Below are formation energy and volume per atom for 11 crystals of space group Cmmm. These are calculated values, obtained with optB88-vdW in SIESTA 5.4.2. Unlike the other columns, the mean atomic mass follows directly from the formula.

\begin{tabular}{lrrr}
\hline
crystal & mean atomic mass (u) & formation energy (eV/atom) & volume per atom (Å³) \\
\hline
Zn2SnO4 & 44.8 & -1.6561 & 12.30 \\
ScAl2InN4 & 33.7 & -1.2201 & 10.75 \\
Zn2GeO4 & 38.2 & -1.6176 & 10.90 \\
Rb2Pt3Se2S2 & 108.7 & -0.8116 & 25.77 \\
WSi & 106.0 & 0.2976 & 14.89 \\
Zn2PbO4 & 57.4 & -1.3338 & 13.25 \\
Zn2SiO4 & 31.8 & -2.0307 & 9.96 \\
Ta2CuAgS6 & 72.6 & -0.6958 & 19.90 \\
Ta2O5 & 63.1 & -3.1490 & 14.04 \\
TiMo & 71.9 & -0.1137 & 15.94 \\
LiTa2AgS6 & 66.9 & -0.9900 & 20.09 \\
\hline
\end{tabular}

Crystals with a higher formation energy mostly have a higher mean atomic mass as well. ScAl2InN4 and Ta2O5 go against this tendency. ScAl2InN4 has the higher formation energy of the two (−1.2201 eV/atom against −3.1490 eV/atom). Yet its mean atomic mass is lower: 33.7 u against 63.1 u.

Of all crystals listed, WSi has the highest formation energy (0.2976 eV/atom) and Ta2O5 the lowest (−3.1490 eV/atom). The 5 crystals that contain oxygen have a mean formation energy of −1.9574 eV/atom. The others have a mean of −0.5889 eV/atom. Down the group, with only one element changed, the formation energy changes direction along the way: Zn2SiO4 −2.0307 eV/atom, Zn2GeO4 −1.6176 eV/atom, Zn2SnO4 −1.6561 eV/atom, Zn2PbO4 −1.3338 eV/atom.